The values in this table are density and lattice parameter a for 6 crystals of space group I4/mmm that contain platinum, calculated in VASP at the SCAN level.

\begin{tabular}{lrr}
\hline
crystal & density (g/cm³) & a (Å) \\
\hline
La2PtO4 & 8.566 & 4.045 \\
NbPt2 & 16.752 & 3.388 \\
Pt2Mo & 17.863 & 3.330 \\
CuPt2 & 18.384 & 2.699 \\
TaPt2 & 20.106 & 3.366 \\
Pt2W & 21.230 & 3.325 \\
\hline
\end{tabular}

Crystals with a higher density tend to have a smaller lattice parameter a, though this is a tendency rather than a strict rule. TaPt2 goes against this. Its density is higher than that of Pt2Mo (20.106 g/cm³ against 17.863 g/cm³), yet its lattice parameter a is larger (3.366 Å against 3.330 Å).